This table brings together 11 films that contain oxygen and their electron affinity, ionisation energy and band gap. The numbers come from PBE+D3 calculations run in VASP. All calculations start from crystal structures relaxed with PBE.

| crystal | crystal structure | film | electron affinity (eV) | ionisation energy (eV) | band gap (eV) |
|---|---|---|---|---|---|
| SiCO4(110) | C222_1 | 13.5 Å | 5.539 | 8.656 | 3.1 |
| SiGeO4(010) | P2_1/c | 8.7 Å | 5.591 | 8.393 | 2.8 |
| GeSnO4(001) | P2_1/c | 5.1 Å | 6.251 | 7.376 | 1.1 |
| Mg2SnO4(100) | Pbam | 5.2 Å | 4.602 | 6.598 | 2.0 |
| Cd2SnO4(010) | Pbam | 15.2 Å | 5.362 | 5.851 | 0.5 |
| ZnO(10-10) | wurtzite | 11.4 Å | 4.912 | 5.813 | 0.9 |
| CdO(110) | zinc blende | 10.9 Å | 5.197 | 5.681 | 0.5 |
| MgZnO2(11-20) | R3m | 9.8 Å | 3.682 | 5.526 | 1.8 |
| MgSiO3(0001) | R-3 | 9.2 Å | 1.103 | 5.100 | 4.0 |
| LaAgO2(11-20) | R-3m | 5.8 Å | 1.787 | 3.928 | 2.1 |
| KNa2AuO2(001) | Pnnm | 7.9 Å | 1.812 | 2.975 | 1.2 |

If you sort the crystals by electron affinity, the ionisation energy generally climbs along with it, if not at every single step. GeSnO4(001) goes against this: its electron affinity is larger than that of SiCO4(110) (6.251 eV against 5.539 eV), yet its ionisation energy is lower (7.376 eV against 8.656 eV).

CdO(110) is a further exception. Its electron affinity is larger than that of Mg2SnO4(100) (5.197 eV against 4.602 eV), yet its ionisation energy is lower than that of Mg2SnO4(100) (5.681 eV against 6.598 eV). Looking down the electron affinity column, the largest value belongs to GeSnO4(001) (6.251 eV) and the smallest to MgSiO3(0001) (1.103 eV).